The values of defect formation energy and outward shift of the neighbours shown here for 11 point defects in crystals that contain antimony were obtained from calculations with PBEsol, run in VASP 6.6.1.

```
crystal       crystal structure                                                defect  defect formation energy (eV)  mean outward shift of neighbours (Å)
Li4Ag2BiSb               P4/nmm  Ag vacancy (next to 8 Li and 4 Sb), cell of 31 atoms                          0.24                                -0.105
Ru3Sb                Cu3Au type                   Sb-on-Ru antisite, cell of 32 atoms                          0.32                                 0.049
Na2Mn2SbAs                 P4mm                          Mn vacancy, cell of 23 atoms                          0.91                                -0.035
Ge2Sb4Te5Se3                  –     Sb vacancy (site 2 of 4), sheet, cell of 27 atoms                          0.97                                -0.132
GaInSbP                    Pmm2                    In-on-P antisite, cell of 32 atoms                          1.44                                 0.183
BiSb                        R3m                          Bi vacancy, cell of 31 atoms                          1.77                                -0.305
Al2GaInSb4                   Pm                          In vacancy, cell of 31 atoms                          2.06                                -0.462
Al2SbP                      R3m                   Al-on-Sb antisite, cell of 28 atoms                          2.08                                -0.108
InAlSb2                   P-4m2                          In vacancy, cell of 31 atoms                          2.43                                -0.410
Cd2Sb2O7                  Fd-3m             O vacancy (4-fold site), cell of 43 atoms                          3.36                                 0.082
Al6SbAs3P2                   Cm            Al vacancy (site 1 of 4), cell of 35 atoms                          4.11                                 0.000
```

Within this set, there is no evident tendency linking defect formation energy with outward shift of the neighbours. The outward shift of the neighbours ranges from -0.462 Å for the In vacancy in Al2GaInSb4 to 0.183 Å for the In-on-P antisite in GaInSbP.

The defects are neutral, and their energies are for atoms exchanged with the pure elements.